### Results for crystals of two elements: density, maximum zone-centre phonon frequency without LO shift and volume per atom

The table below lists the density, maximum zone-centre phonon frequency without LO shift and volume per atom of 20 crystals of two elements. I calculated all values with LDA in CP2K 2026.2. With LDA, volumes usually come out slightly smaller than measured, which makes the densities slightly too high.

<table>
<tr><th>crystal</th><th>structure</th><th>density (g/cm³)</th><th>max. phonon at Γ, no LO shift (cm⁻¹)</th><th>volume per atom (Å³)</th></tr>
<tr><td>YC2</td><td>I4/mmm</td><td>4.80</td><td>1689</td><td>13.03</td></tr>
<tr><td>LaB6</td><td>Pm-3m</td><td>4.90</td><td>1291</td><td>9.86</td></tr>
<tr><td>MoO3</td><td>P2_1/m</td><td>5.04</td><td>1036</td><td>11.85</td></tr>
<tr><td>HgO2</td><td>Pa-3</td><td>9.66</td><td>796</td><td>13.33</td></tr>
<tr><td>AlN</td><td>wurtzite</td><td>3.35</td><td>737</td><td>10.15</td></tr>
<tr><td>Ti2N</td><td>I4_1/amd</td><td>5.04</td><td>672</td><td>12.04</td></tr>
<tr><td>Si5Sn3</td><td>P-43m</td><td>4.27</td><td>435</td><td>24.14</td></tr>
<tr><td>SiSn</td><td>Pmma</td><td>4.75</td><td>418</td><td>25.64</td></tr>
<tr><td>FeP</td><td>NiAs type</td><td>6.37</td><td>379</td><td>11.31</td></tr>
<tr><td>ZrCr2</td><td>cubic Laves</td><td>7.65</td><td>362</td><td>14.12</td></tr>
<tr><td>ScS</td><td>rock salt</td><td>3.87</td><td>342</td><td>16.52</td></tr>
<tr><td>SnS2</td><td>Fd-3m</td><td>4.54</td><td>319</td><td>22.32</td></tr>
<tr><td>InS</td><td>P-6m2</td><td>4.88</td><td>299</td><td>24.97</td></tr>
<tr><td>MnS</td><td>rock salt</td><td>4.92</td><td>280</td><td>14.67</td></tr>
<tr><td>Ni3Sb</td><td>Cu3Au type</td><td>10.12</td><td>261</td><td>12.22</td></tr>
<tr><td>Y2Se3</td><td>P-3m1</td><td>5.51</td><td>213</td><td>25.01</td></tr>
<tr><td>ZnTe</td><td>P6_422</td><td>6.49</td><td>207</td><td>24.69</td></tr>
<tr><td>Zn2Ge</td><td>antifluorite</td><td>6.68</td><td>171</td><td>16.85</td></tr>
<tr><td>Bi3Sb</td><td>Pm</td><td>9.40</td><td>126</td><td>33.07</td></tr>
<tr><td>InSb</td><td>rock salt</td><td>7.28</td><td>110</td><td>26.98</td></tr>
</table>

In this table Bi3Sb has the largest volume per atom, 33.07 Å³, and LaB6 the smallest, 9.86 Å³. The maximum zone-centre phonon frequency without LO shift and the volume per atom tend to move in opposite directions: where the maximum zone-centre phonon frequency without LO shift is higher, the volume per atom is mostly smaller. Not every pair follows this. For Si5Sn3 the maximum zone-centre phonon frequency without LO shift is 435 cm⁻¹ and for Ni3Sb it is 261 cm⁻¹, so Si5Sn3 has the higher maximum zone-centre phonon frequency without LO shift, yet the volume per atom of Si5Sn3, 24.14 Å³, is larger than that of Ni3Sb, 12.22 Å³. Comparing SiSn with MnS gives another exception: although SiSn has the higher maximum zone-centre phonon frequency without LO shift, 418 cm⁻¹ against 280 cm⁻¹, its volume per atom (25.64 Å³) is larger than that of MnS (14.67 Å³). I average the volume per atom separately: 24.09 Å³ for the 3 crystals that contain antimony, and 17.09 Å³ for the rest.